# Crystals of three elements: band gap, volume per atom and bulk modulus

For 15 crystals of three elements, the band gap, volume per atom and bulk modulus were calculated with LDA, using VASP, and the results are collected in the following table.

| crystal | structure | band gap (eV) | volume per atom (Å³) | bulk modulus (GPa) |
|---|---|---|---|---|
| Mg3Zn2O5 | C2/m | 2.8 | 9.18 | 187.39 |
| GaBiO3 | R3c | 3.0 | 11.67 | 140.53 |
| Sc4C3N | Pm-3m | 0.0 | 11.83 | 185.83 |
| NaMoN3 | cubic perovskite | 0.0 | 12.04 | 201.70 |
| Zn4TeO7 | F-43m | 0.0 | 12.77 | 154.02 |
| SiSn3C4 | P-43m | 1.7 | 14.08 | 161.50 |
| NiAg5Sn2 | Pmm2 | 0.0 | 16.63 | 125.27 |
| HgPd2Sb | Heusler | 0.0 | 17.36 | 149.38 |
| PbClF | P4/nmm | 3.2 | 19.00 | 67.84 |
| CoOsSb4 | P2/m | 0.0 | 20.13 | 133.23 |
| Mg8Si3Ge | Pm-3m | 0.0 | 20.61 | 58.67 |
| Al4GaAs5 | Imm2 | 1.3 | 22.42 | 75.18 |
| Si2Pb3C | I-4m2 | 0.0 | 25.06 | 60.85 |
| Al3BSb4 | P-4m2 | 0.2 | 25.81 | 64.36 |
| In4Sb3P | P-43m | 0.0 | 31.32 | 51.00 |

- The bulk modulus is highest for NaMoN3, at 201.70 GPa, and lowest for In4Sb3P, at 51.00 GPa.
- The volume per atom and the bulk modulus move in opposite directions in most cases, though not in every pair of crystals.
- SiSn3C4 departs from this tendency. Its volume per atom is larger than that of GaBiO3 (14.08 Å³ against 11.67 Å³), yet its bulk modulus is higher (161.50 GPa against 140.53 GPa).
- The mean bulk modulus is 160.65 GPa among the 3 crystals that contain oxygen and 111.23 GPa among those that do not.

It is generally found that LDA yields band gaps smaller than those measured.